**Computed bulk modulus, maximum zone-centre phonon frequency without LO shift and static permittivity, crystals of space group P4/mmm that contain bromine**

Calculations with PBEsol in VASP 6.6.1 gave the bulk modulus, maximum zone-centre phonon frequency without LO shift and static permittivity of the 8 crystals of space group P4/mmm that contain bromine in this table.

<table>
<tr><th>crystal</th><th>bulk modulus (GPa)</th><th>max. phonon at Γ, no LO shift (cm⁻¹)</th><th>static relative permittivity</th></tr>
<tr><td>Rb2PdBr4</td><td>11</td><td>254.73</td><td>5.3</td></tr>
<tr><td>K2PtBr4</td><td>12</td><td>235.58</td><td>5.9</td></tr>
<tr><td>NaLiBr2</td><td>25</td><td>190.12</td><td>38.2</td></tr>
<tr><td>NaAgBr2</td><td>36</td><td>178.97</td><td>11.4</td></tr>
<tr><td>K3I2Br</td><td>16</td><td>136.29</td><td>9.7</td></tr>
<tr><td>K2IBr</td><td>13</td><td>132.43</td><td>6.3</td></tr>
<tr><td>Rb3I2Br</td><td>15</td><td>99.21</td><td>8.4</td></tr>
<tr><td>Cs3I2Br</td><td>14</td><td>88.02</td><td>8.1</td></tr>
</table>

Where the static permittivity is higher, the bulk modulus tends to be higher as well. NaLiBr2 breaks this tendency: its static permittivity is higher than that of NaAgBr2 (38.2 against 11.4), yet its bulk modulus is lower (25 GPa against 36 GPa). At 38.2, the static permittivity of NaLiBr2 is the highest. At 5.3, that of Rb2PdBr4 is the lowest. Across K3I2Br 9.7, Rb3I2Br 8.4, Cs3I2Br 8.1, where one element moves down its group, the static permittivity drops step by step.